## Crystals of space group I4/mmm that contain nitrogen: density of states near the Fermi level, basal-plane phonon-limited resistivity at 300 K and lattice parameter a

This table covers 6 crystals of space group I4/mmm that contain nitrogen. For each, it gives the density of states near the Fermi level, basal-plane phonon-limited resistivity at 300 K and lattice parameter a. We calculated them with PBEsol in the unnamed plane-wave code.

| crystal | DOS within 0.2 eV of the Fermi level (states/eV per atom) | basal-plane phonon-limited resistivity at 300 K (μΩ cm) | a (Å) |
|---|---|---|---|
| Zr2HfN3 | 0.307 | 12 | 3.206 |
| Ti2VCN2 | 0.398 | 19 | 2.943 |
| ZrHf2TiN4 | 0.356 | 18 | 4.459 |
| Zr3HfN4 | 0.308 | 11 | 4.539 |
| HfTi2N3 | 0.353 | 20 | 3.060 |
| ZrTi3N4 | 0.407 | 19 | 4.319 |

The basal-plane phonon-limited resistivity at 300 K ranges from 11 μΩ cm for Zr3HfN4 to 20 μΩ cm for HfTi2N3. The lattice parameter a and the basal-plane phonon-limited resistivity at 300 K tend to move in opposite directions. A larger lattice parameter a usually goes with a lower basal-plane phonon-limited resistivity at 300 K. ZrHf2TiN4 and Zr2HfN3 break the pattern. The lattice parameter a is 4.459 Å for ZrHf2TiN4 and 3.206 Å for Zr2HfN3. The basal-plane phonon-limited resistivity at 300 K is 18 μΩ cm for ZrHf2TiN4 and 12 μΩ cm for Zr2HfN3, so that of ZrHf2TiN4 is higher.